## Calculated effective hole mass and band gap of crystals of space group I-4

Using HSE06 in VASP, we obtained the effective hole mass and band gap of 10 crystals of space group I-4. The table shows them.

```
crystal     hole mass (mₑ)  band gap (eV)
Li2InBS4              0.70           4.18
ZnBeGeSnP4            0.24           1.73
Ca2SiSnP4             0.44           2.14
Be2SiSnSb4            0.16           0.54
Na2AlGaS4             0.74           4.32
CdCuAgI4              0.64           2.74
BeAg2SnS4             0.67           2.18
LiAgB2S4              1.02           3.06
MgZnGaAgS4            0.75           3.05
Cd2SnPbP4             0.13           0.64
```

A trend links the two properties. When the band gap is larger, the effective hole mass is usually larger as well. Li2InBS4 and MgZnGaAgS4 go against this trend. The band gap of Li2InBS4 is larger (4.18 eV against 3.05 eV). Yet its effective hole mass is smaller: 0.70 mₑ against 0.75 mₑ. On average, the band gap is 1.45 eV for the 5 crystals that contain tin. For the rest, it is 3.47 eV.

Whether every crystal here can be made is not settled by these calculations. Some are hypothetical.